**Data set: electron affinity, ionisation energy and minimum direct gap of films with (11-20) faces**

SIESTA 5.4.2 was used with WC to calculate the electron affinity, ionisation energy and minimum direct gap of the 6 films with (11-20) faces tabulated below. All structures were relaxed with PBEsol in an earlier step, and were not relaxed again for these calculations.

| crystal | crystal structure | film | electron affinity (eV) | ionisation energy (eV) | minimum direct gap (eV) |
|---|---|---|---|---|---|
| ScAlN2(11-20) | R-3m | 7.6 Å | 2.9 | 3.497 | 0.81 |
| Tl3AsSe3(11-20) | R3m | 4.9 Å | 2.7 | 4.423 | 1.73 |
| SiGe2Sn(11-20) | R3m | 6.2 Å, H-capped | 3.3 | 4.646 | 1.51 |
| Si2Ge3Sn(11-20) | P3m1 | 6.1 Å, H-capped | 3.1 | 4.660 | 1.53 |
| AlAs(11-20) | wurtzite | 8.0 Å | 3.8 | 5.474 | 1.67 |
| GaN(11-20) | wurtzite | 8.0 Å | 4.0 | 5.802 | 1.79 |

Crystals with a larger minimum direct gap generally also have a higher ionisation energy, although the pattern is not without exceptions. One counter-example is Tl3AsSe3(11-20), whose minimum direct gap of 1.73 eV is larger than the 1.53 eV of Si2Ge3Sn(11-20). Even so, its ionisation energy is lower, at 4.423 eV compared with 4.660 eV.